The electron affinity, ionisation energy and minimum direct gap of films with (010) faces

The table covers 7 films with (010) faces. Its columns give the electron affinity, ionisation energy and minimum direct gap, as calculated with vdW-DF2 in SIESTA. The geometries come from an earlier relaxation with PBE.

```
crystal        crystal structure    film  electron affinity (eV)  ionisation energy (eV)  minimum direct gap (eV)
TiGeO4(010)                 Cmmm   9.8 Å                   7.110                     7.7                     0.61
GeSnO4(010)                 Cmmm  10.0 Å                   6.731                     7.4                     0.67
MgSiN2(010)               Pna2_1  16.2 Å                   2.571                     5.6                     3.27
ZnAs(010)                   Pbca   3.7 Å                   3.728                     4.9                     1.36
GeSnS2(010)                   Cm   5.9 Å                   4.089                     4.9                     1.09
Al5GaSb6(010)                 Cm  13.2 Å                   3.873                     4.8                     1.19
ScInN2(010)                 C2/m   6.5 Å                   4.182                     4.5                     0.36
```

The minimum direct gap of MgSiN2(010) is 3.27 eV. This is the largest value in the table. The minimum direct gap of ScInN2(010) is the smallest, at 0.36 eV. Crystals with a larger electron affinity mostly have a smaller minimum direct gap. TiGeO4(010) goes against this tendency when set beside ScInN2(010). Its electron affinity is larger (7.110 eV against 4.182 eV). Its minimum direct gap is larger (0.61 eV against 0.36 eV).